## Table of surface energy, ionisation energy and minimum direct gap for films that contain arsenic

Calculations with r2SCAN, performed in VASP, provide the surface energy, ionisation energy and minimum direct gap of the 17 films that contain arsenic tabulated below.

| crystal | crystal structure | film | surface energy (J/m²) | ionisation energy (eV) | minimum direct gap (eV) |
|---|---|---|---|---|---|
| Cs4CdAsP(11-20) | R3m | 15.5 Å | 0.2 | 2.4 | 0.759 |
| In2AsP(001) | P2_13 | 3.7 Å | 0.3 | 5.6 | 2.253 |
| Ga2InSbAs2(11-20) | P3m1 | 8.5 Å | 0.4 | 5.0 | 1.179 |
| Al3BiSbAs(11-20) | P3m1 | 4.3 Å | 0.5 | 5.4 | 1.995 |
| Al3GaBiAs3(11-20) | R3m | 4.1 Å | 0.5 | 5.5 | 2.124 |
| CdGeAs2(110) | I-42d | 6.4 Å | 0.6 | 5.3 | 0.701 |
| Ga3In2As4P(11-20) | R3m | 8.2 Å | 0.6 | 5.3 | 1.513 |
| Al2GaAs3(11-20) | P3m1 | 4.0 Å | 0.7 | 5.8 | 2.322 |
| Al3Sb2As(010) | Imm2 | 12.7 Å | 0.7 | 5.1 | 1.385 |
| GaAlAs2(010) | Cm | 10.0 Å | 0.7 | 5.5 | 1.935 |
| Ga6As5P(010) | Cm | 11.9 Å | 0.7 | 5.2 | 1.566 |
| Ga3InAs2P2(010) | Cm | 10.0 Å | 0.7 | 5.3 | 1.398 |
| Ga2BSbAs2(11-20) | P3m1 | 5.8 Å | 0.8 | 5.2 | 0.415 |
| Ga2In2AsN3(11-20) | R3m | 7.1 Å | 0.8 | 5.1 | 0.621 |
| AlAs(110) | zinc blende | 12.0 Å | 0.9 | 5.6 | 1.947 |
| CaAgAs(11-20) | P6_3/mmc | 11.1 Å | 0.9 | 4.2 | 0.253 |
| Al4GaAsP4(010) | Cm | 5.8 Å | 1.0 | 5.7 | 0.877 |

Among the entries, Al2GaAs3(11-20) has the highest ionisation energy, at 5.8 eV, and Cs4CdAsP(11-20) has the lowest ionisation energy, at 2.4 eV. As a rule, though not without exceptions, a higher ionisation energy is accompanied by a larger minimum direct gap. Against this tendency, Al4GaAsP4(010) has a higher ionisation energy than Al3BiSbAs(11-20) (5.7 eV and 5.4 eV) but a smaller minimum direct gap (0.877 eV and 1.995 eV). The comparison between CdGeAs2(110) and Al3Sb2As(010) yields an additional exception, since CdGeAs2(110) combines the higher ionisation energy (5.3 eV versus 5.1 eV) with a minimum direct gap that is smaller than that of Al3Sb2As(010) (0.701 eV versus 1.385 eV). With an ionisation energy of 5.3 eV, Ga3In2As4P(11-20) is nearly matched by Ga2BSbAs2(11-20) (5.2 eV) in this respect, yet the minimum direct gap differs markedly, being 1.513 eV for Ga3In2As4P(11-20) and 0.415 eV for Ga2BSbAs2(11-20).